Computed net spin moment per atom and Fermi velocity for crystals that contain manganese

Calculations with PBE, run in FLEUR, provide the net spin moment per atom and Fermi velocity of the 12 crystals that contain manganese below. The geometries rest on a prior relaxation with PBEsol, a different method from the one used for the values.

| crystal | net moment per atom (μB) | mean Fermi velocity (×10⁵ m/s) |
|---|---|---|
| MnCrBiP (P3m1) | 1.21 | 2.92 |
| MnGaPt (half-Heusler) | 1.23 | 3.10 |
| MnInNiIr (F-43m) | 1.12 | 3.91 |
| MnNiSb (half-Heusler) | 1.33 | 8.15 |
| TiVMnCo (P4mm) | 0.20 | 2.39 |
| MnAl2Fe (P4/mmm) | 0.63 | 2.71 |
| MnNi2Pt (R-3m) | 1.06 | 2.48 |
| MnCo2Ge (Heusler) | 1.25 | 5.21 |
| MnCo3 (Cu3Au type) | 0.36 | 2.77 |
| MnCoTe2 (P-3m1) | 0.73 | 3.32 |
| MnS (NiAs type) | 0.00 | 2.77 |
| Mn2TeO (R-3m) | 0.00 | 2.44 |

The table shows a tendency for the net spin moment per atom to be larger when the Fermi velocity is higher. MnCo3 runs against this trend. Its Fermi velocity is higher than that of MnNi2Pt (2.77 ×10⁵ m/s against 2.48 ×10⁵ m/s), yet its net spin moment per atom is smaller (0.36 μB against 1.06 μB). The Fermi velocity hardly differs between MnNi2Pt and Mn2TeO, at 2.48 ×10⁵ m/s and 2.44 ×10⁵ m/s, while the net spin moment per atom differs clearly, at 1.06 μB and 0.00 μB. A mean net spin moment per atom of 1.17 μB holds for the 3 crystals that contain nickel, against 0.62 μB for the rest.